For 11 crystals of three elements, densities of states near the Fermi level were calculated with FLEUR at the PBEsol level, and the results are collected below. These results rest on structures relaxed earlier with PBE. As for the mean atomic mass, it is given by the formula rather than computed.

| crystal | DOS within 0.2 eV of the Fermi level (states/eV per atom) | mean atomic mass (u) |
|---|---|---|
| Zr3TiN4 (Pmmm) | 0.377 | 47.20 |
| Zr2NbN3 (Immm) | 0.357 | 52.90 |
| Al5Co2Rh3 (C2/m) | 0.364 | 56.15 |
| TaNbO4 (Cmmm) | 0.483 | 56.31 |
| VWN2 (P-6m2) | 0.485 | 65.70 |
| CoPd3B2 (Fmm2) | 0.629 | 66.64 |
| Ga2Ni2Sn (P4/mbm) | 0.440 | 75.11 |
| Ta2Co3Mo3 (Amm2) | 1.276 | 103.32 |
| ZnCdTe2 (R-3m) | 0.485 | 108.25 |
| HfWN (Cmmm) | 0.650 | 125.45 |
| CuAu2Sb2 (I4/mmm) | 0.504 | 140.20 |

With some exceptions, the crystals whose density of states near the Fermi level is higher also show a higher mean atomic mass. For Ta2Co3Mo3 and CuAu2Sb2, things go the other way: Ta2Co3Mo3 leads in density of states near the Fermi level with 1.276 states/eV per atom against 0.504 states/eV per atom, but its mean atomic mass is lower, at 103.32 u compared with 140.20 u. CoPd3B2 and ZnCdTe2 also go against the tendency. Although the density of states near the Fermi level of CoPd3B2 is higher (0.629 states/eV per atom against 0.485 states/eV per atom), its mean atomic mass of 66.64 u is lower than the 108.25 u found for ZnCdTe2. Taking the 3 crystals that contain cobalt separately, their mean density of states near the Fermi level is 0.756 states/eV per atom, and that of the others 0.473 states/eV per atom.